Table of mean nearest-neighbour distance and formation energy for crystals that contain tin

We calculated the mean nearest-neighbour distance and formation energy of 15 crystals that contain tin. The method was MACE-MPA-0+D3(BJ), and the program was MACE.

| crystal | structure | mean nearest-neighbour distance (Å) | formation energy (eV/atom) |
|---|---|---|---|
| Zr2HfSnO8 | I-4 | 2.047 | -3.17 |
| HfSnO4 | P2_12_12 | 2.043 | -2.82 |
| ZrSnO4 | Pmm2 | 2.092 | -2.70 |
| BaCaSn2O6 | I-42m | 2.182 | -2.45 |
| KYSn2O6 | I-42m | 2.160 | -2.31 |
| NaLaSn2O6 | Fm-3m | 2.190 | -2.27 |
| TiSnO4 | P6_3mc | 1.833 | -2.24 |
| SiSn3O8 | Pmmm | 1.957 | -2.04 |
| MgSnO2 | P2_1/m | 2.042 | -2.00 |
| MgSnO3 | P4mm | 2.009 | -1.95 |
| ZnSnO3 | R-3 | 2.049 | -1.75 |
| Cs2SnSe3 | C2/m | 2.865 | -0.97 |
| SnSeS | I2_12_12_1 | 2.471 | -0.38 |
| SnSeS | Cc | 2.463 | -0.38 |
| Si4SnC5 | I-4m2 | 1.920 | -0.08 |

The mean nearest-neighbour distance does not follow the formation energy in any clear way here.